This table brings together 8 point defects in crystals that contain oxygen and reports their distance to the site's neighbours and maximum gap near the Fermi level, which we compute with PBEsol in VASP 6.6.1.

| crystal | crystal structure | defect | mean distance to neighbours (Å) | max. gap near the Fermi level (eV) |
|---|---|---|---|---|
| SiO2 | P3_221 | 16.7% Ga | 1.8218 | 5.03 |
| LiNbO3 | R3c | Ti-doped, cell of 40 atoms | 1.9731 | 3.29 |
| LaAuO2 | P6_3/mmc | 12.5% Cd | 2.3740 | 2.40 |
| Si2GeSnO8 | Pm | 25% Al | 1.9067 | 2.33 |
| SrTiO3 | cubic perovskite | Ba-doped, cell of 40 atoms | 2.7997 | 1.80 |
| HfSnO4 | Cmmm | Bi-doped, +3% biaxial strain in the (001) plane, cell of 24 atoms | 2.2288 | 1.49 |
| In2O3 | R-3c | Ge-doped, cell of 30 atoms | 1.9786 | 0.76 |
| WO3 | P4/nmm | Mo-doped, −1% biaxial strain in the (001) plane, cell of 32 atoms | 1.8507 | 0.44 |

Knowing the maximum gap near the Fermi level of a crystal here tells little about its distance to the site's neighbours. Of all entries, Ba-doped SrTiO3 shows the largest distance to the site's neighbours (2.7997 Å), while SiO2 with 16.7% Ga shows the smallest (1.8218 Å).